Computed minimum direct gap and effective electron mass for a set of crystals of three elements

The following table gives 18 crystals of three elements together with their minimum direct gap and effective electron mass, as obtained from GLLB-SC calculations run in GPAW 26.7.0. Keep in mind that a different method, PBEsol, was used to relax the crystal structures before these calculations were done. Do not mistake the mean atomic mass for a computed property, because it comes straight from the formula of each crystal.

```
crystal,structure,minimum direct gap (eV),electron mass (mₑ),mean atomic mass (u)
GaAgSe2,I-42d,1.042,0.085,83.88
GaBP2,P-4m2,1.113,0.259,35.62
BaTeSe,Cc,1.179,0.148,114.63
Ga3AlAs4,I-42m,1.532,0.075,66.98
MgHgS2,R3m,1.839,0.161,72.25
TlBiI4,Cmmm,1.889,0.349,153.49
LiNbO2,P6_3/mmc,2.411,1.828,32.96
TlBiBr4,Cmmm,2.502,0.472,122.16
Al3GaP4,P-43m,2.774,0.316,34.32
GaCuI4,I-4,3.191,0.765,106.81
PtGeF6,R-3m,3.195,1.734,47.71
Mg5Cd3Se8,P222,3.364,0.201,68.16
Li8PtO6,R-3,3.748,2.863,23.11
NaNF6,Fm-3m,4.077,2.230,18.87
AlBiO3,R3c,5.105,0.432,56.79
HfSnO4,Pmc2_1,5.440,0.672,60.20
ScGaO3,R3c,6.480,0.489,32.54
NaSbF6,Fm-3m,9.313,1.351,32.34
```

The minimum direct gap is largest for NaSbF6 (9.313 eV) and smallest for GaAgSe2 (1.042 eV). As a rule, though not without exceptions, the crystals whose effective electron mass is larger also have a larger minimum direct gap. LiNbO2 and AlBiO3 are an example that does not fit. Although the effective electron mass of LiNbO2 is larger (1.828 mₑ, versus 0.432 mₑ for AlBiO3), its minimum direct gap is smaller (2.411 eV, versus 5.105 eV). The 3 crystals that contain fluorine have a mean minimum direct gap of 5.528 eV, while the rest average 2.907 eV.